# Point defects in crystals that contain tantalum: calculated distance to the site's neighbours and change in volume per atom

In the table below are the distance to the site's neighbours and change in volume per atom of 14 point defects in crystals that contain tantalum. These values were not taken from elsewhere but calculated by us with PET-OMat-S in UPET.

```
crystal	crystal structure	defect	mean distance to neighbours (Å)	change in volume (%)
LaTaO4	Cmc2_1	12.5% N	2.04	1.75
Ta2O5	Cmmm	Sn-doped, cell of 28 atoms	2.07	1.01
TaCrAlC	P-3m1	12.5% Ti	2.11	-0.40
ScTaO4	Pc	12.5% N	2.22	0.36
TaAgS3	Cmcm	5.56% P	2.48	0.04
Ta2Ni	I4/mcm	6.25% Co	2.58	-0.05
TaNbAs2	Imm2	11.1% Ti, +0.5% biaxial strain in the (001) plane	2.61	-0.03
TaAlCo2	Heusler	Hg-doped, cell of 32 atoms	2.67	1.26
TaSi2	P6_422	Mo-doped, cell of 27 atoms	2.68	-0.93
TaAs	I4_1md	Bi-doped, cell of 36 atoms	2.78	1.71
Ta3Ga2	P4/mbm	Pb-doped, cell of 30 atoms	2.80	2.10
Ta	bcc	3.12% Zr	2.93	0.65
Ta5Al2C3	R-3m	16.7% Ge	2.98	-0.30
TaHg3	Cu3Au type	8.33% Pb	3.11	1.82
```

No consistent trend links the change in volume per atom to the distance to the site's neighbours across these crystals. Although the distance to the site's neighbours of Sn-doped Ta2O5 (2.07 Å) is very close to that of TaCrAlC with 12.5% Ti (2.11 Å), the two differ clearly in change in volume per atom, with 1.01 % against -0.40 %.